Calculated elastic constant C33 and Debye temperature for crystals that contain indium

Each row of the table is one of 11 crystals that contain indium. The columns hold elastic constant C33 and Debye temperature. These were obtained from calculations with LDA in GPAW.

```
crystal,C33 (GPa),elastic Debye temperature (K)
AlInBi2 (P-4m2),58,169.7
InAlSb2 (P-4m2),74,238.2
AlGaIn2Sb4 (P-42m),75,232.0
In2SbP (P-4m2),82,238.0
InTlSe2 (I4/mcm),87,168.4
NaInF4 (R-3m),97,373.2
GaInAs2 (P-4m2),98,279.6
InP (wurtzite),141,300.2
InBP2 (P-4m2),211,457.8
AlInO3 (R32),312,605.1
Y2InN3 (P-3m1),329,534.9
```

For AlInO3, the Debye temperature is 605.1 K. No other crystal in the table reaches this value. At the other end, InTlSe2 has the lowest Debye temperature, 168.4 K. Sorting by Debye temperature gives a rough picture of the elastic constant C33. Crystals with a higher Debye temperature mostly also have a higher elastic constant C33. Compare InAlSb2 with InTlSe2. The Debye temperature is 238.2 K for InAlSb2 and 168.4 K for InTlSe2, so it is higher for InAlSb2. The elastic constant C33 is 74 GPa for InAlSb2 and 87 GPa for InTlSe2, which is lower for InAlSb2.